# Calculated outward shift of the neighbours, maximum shift of a host atom and defect formation energy of point defects in crystals that contain iridium

Listed below are the outward shift of the neighbours, maximum shift of a host atom and defect formation energy of 15 point defects in crystals that contain iridium, as calculated using PET-OMat-S and the UPET code.

```
crystal      crystal structure                                                                 defect  mean outward shift of neighbours (Å)  max. shift of a host atom (Å)  defect formation energy (eV)
In2Ir             antifluorite                                    Ir-on-In antisite, cell of 24 atoms                                -0.149                          0.149                         1.196
Mg2GaIr4Sb                R-3m                             Ir vacancy (8-fold site), cell of 31 atoms                                -0.122                          0.331                         0.299
TiIrSi2                 Pmc2_1                                           Ti vacancy, cell of 31 atoms                                -0.111                          0.210                         1.345
Zn11Ir2                  I-43m                            Zn vacancy (12-fold site), cell of 25 atoms                                -0.111                          0.287                         0.313
Al4CuIr                   I422                                           Ir vacancy, cell of 23 atoms                                -0.080                          0.137                         2.627
PtIr                      R-3m                                           Pt vacancy, cell of 31 atoms                                -0.057                          0.097                         1.022
Co2Ir                     Immm  Ir vacancy, +4.5% biaxial strain in the (010) plane, cell of 23 atoms                                -0.055                          0.132                         2.017
Ni3IrSi2Ge2               I4mm                                    Ni-on-Ir antisite, cell of 32 atoms                                -0.053                          0.083                         0.248
Ir                         hcp                                           Ir vacancy, cell of 35 atoms                                -0.048                          0.057                         1.255
Al6CoIr5                  Cmmm             Al vacancy (next to 6 Al, 1 Co and 7 Ir), cell of 35 atoms                                -0.020                          0.070                         2.213
V3Ir                     Pm-3n                                     V-on-Ir antisite, cell of 32 atoms                                -0.013                          0.022                        -0.169
Zr2PtIr3Si4              P-4m2                                           Zr vacancy, cell of 29 atoms                                 0.005                          0.049                         3.437
Mn3Ir                 P6_3/mmc                                    Ir-on-Mn antisite, cell of 24 atoms                                 0.034                          0.054                        -0.107
GaIr                 CsCl type                                    Ga-on-Ir antisite, cell of 32 atoms                                 0.046                          0.047                         2.550
SrIr2              cubic Laves                                           Ir vacancy, cell of 23 atoms                                 0.117                          0.186                         0.527
```

- Among the crystals considered, the Ir vacancy in Mg2GaIr4Sb has the largest maximum shift of a host atom (0.331 Å) and the V-on-Ir antisite in V3Ir the smallest (0.022 Å).
- The outward shift of the neighbours tends to be smaller where the maximum shift of a host atom is larger, although the trend is not strict.
- Not all crystals follow this pattern. The maximum shift of a host atom is larger for the Ir vacancy in SrIr2 (0.186 Å) than for the Ir vacancy in Ir (0.057 Å), whereas the outward shift of the neighbours of the Ir vacancy in SrIr2 (0.117 Å) is larger than that of the Ir vacancy in Ir (-0.048 Å).

All defects are neutral, and their energies refer to the exchange of atoms with the pure elements.